# Summary of substitution energy and maximum gap near the Fermi level in point defects in crystals that contain tin

The table lists substitution energy and maximum gap near the Fermi level for 14 point defects in crystals that contain tin, calculated with PBEsol in VASP 6.6.1.

| crystal | crystal structure | defect | substitution energy (eV) | max. gap near the Fermi level (eV) |
|---|---|---|---|---|
| Hf2SiSnO8 | I-4m2 | Ga-doped, cell of 48 atoms | 0.2 | 3.3 |
| Si3SnO8 | C2 | Ga-doped, cell of 24 atoms | 5.8 | 3.2 |
| K2SnCl6 | P2_1/c | Cs-doped, cell of 36 atoms | -0.2 | 2.8 |
| SiGe2SnO8 | C2 | Ga-doped, cell of 24 atoms | 2.2 | 2.3 |
| SnO2 | P4_2/mnm | Y-doped, cell of 24 atoms | -2.4 | 1.3 |
| Mg2SiSnO6 | R3 | Fe-doped, cell of 40 atoms | 5.0 | 1.2 |
| HfSnO4 | Cmmm | N-doped, cell of 24 atoms | 4.8 | 1.2 |
| SnSiO4 | P2_1 | P-doped, cell of 24 atoms | 4.8 | 1.1 |
| BaSnO3 | cubic perovskite | Li-doped, cell of 40 atoms | 5.0 | 0.8 |
| ZrSn3S8 | R-3m | P-doped, cell of 24 atoms | 2.0 | 0.5 |
| SnSb2Te4 | – | Tl-doped, sheet, cell of 28 atoms | 0.5 | 0.5 |
| Sn3N4 | P31c | Ce-doped, cell of 28 atoms | -2.8 | 0.4 |
| GeSn3O8 | Immm | Sb-doped, cell of 24 atoms | 1.3 | 0.3 |
| Hf3Sn3N8 | R-3m | In-doped, cell of 28 atoms | 1.3 | 0.2 |

The highest substitution energy belongs to Ga-doped Si3SnO8 (5.8 eV), the lowest to Ce-doped Sn3N4 (-2.8 eV). In this set, the substitution energy does not follow the maximum gap near the Fermi level in any clear way.